## Fermi velocity and density of states near the Fermi level for crystals that contain copper

Using LDA as implemented in Quantum ESPRESSO, the Fermi velocity and density of states near the Fermi level were calculated for 13 crystals that contain copper. The results are shown below. The atomic positions and cell shapes come from an earlier relaxation with PBEsol. The mean atomic mass is taken from the formula, not computed in the calculations.

```
crystal   structure  mean atomic mass (u)  mean Fermi velocity (×10⁵ m/s)  DOS within 0.2 eV of the Fermi level (states/eV per atom)
CoNi2Cu       I-4m2                 59.97                           2.492                                                       1.11
CoNiCuSn      F-43m                 74.97                           3.541                                                       0.88
CuMo           R-3m                 79.75                           5.858                                                       0.72
Cu3Ir          C2/m                 95.71                           3.797                                                       0.68
AlCoCu2        P4mm                 53.25                           3.380                                                       0.54
NiCu3          Cmmm                 62.33                           5.525                                                       0.50
InNiCuSn      F-43m                 88.94                           7.235                                                       0.50
CuSbSe2        P3m1                 85.81                           3.996                                                       0.50
GaCu2Ir     Heusler                 97.26                           6.820                                                       0.45
Cu3Pt          R-3m                 96.43                           8.665                                                       0.33
Cu2PF          R-3m                 44.27                           5.810                                                       0.33
CuAu           Pmmn                130.26                          10.446                                                       0.27
CuHgPt2     Heusler                163.57                           7.666                                                       0.26
```

Looking down the Fermi velocity column, the largest value belongs to CuAu (10.446 ×10⁵ m/s) and the smallest to CoNi2Cu (2.492 ×10⁵ m/s). Crystals with a higher Fermi velocity mostly have a lower density of states near the Fermi level. Not every pair follows this. Although CuMo has a higher Fermi velocity than CuSbSe2 (5.858 ×10⁵ m/s against 3.996 ×10⁵ m/s), its density of states near the Fermi level is higher (0.72 states/eV per atom against 0.50 states/eV per atom). Comparing InNiCuSn with Cu2PF gives a further exception. With a Fermi velocity of 7.235 ×10⁵ m/s, InNiCuSn lies above Cu2PF at 5.810 ×10⁵ m/s, so InNiCuSn has the higher Fermi velocity. Even so, its density of states near the Fermi level of 0.50 states/eV per atom is higher than the 0.33 states/eV per atom found for Cu2PF. Of the crystals in the table, 3 contain cobalt. Their mean Fermi velocity is 3.138 ×10⁵ m/s, compared with 6.582 ×10⁵ m/s for all the others. Compare CuMo with Cu2PF. Their Fermi velocities are almost equal, 5.858 ×10⁵ m/s and 5.810 ×10⁵ m/s, while their densities of states near the Fermi level differ clearly: 0.72 states/eV per atom against 0.33 states/eV per atom.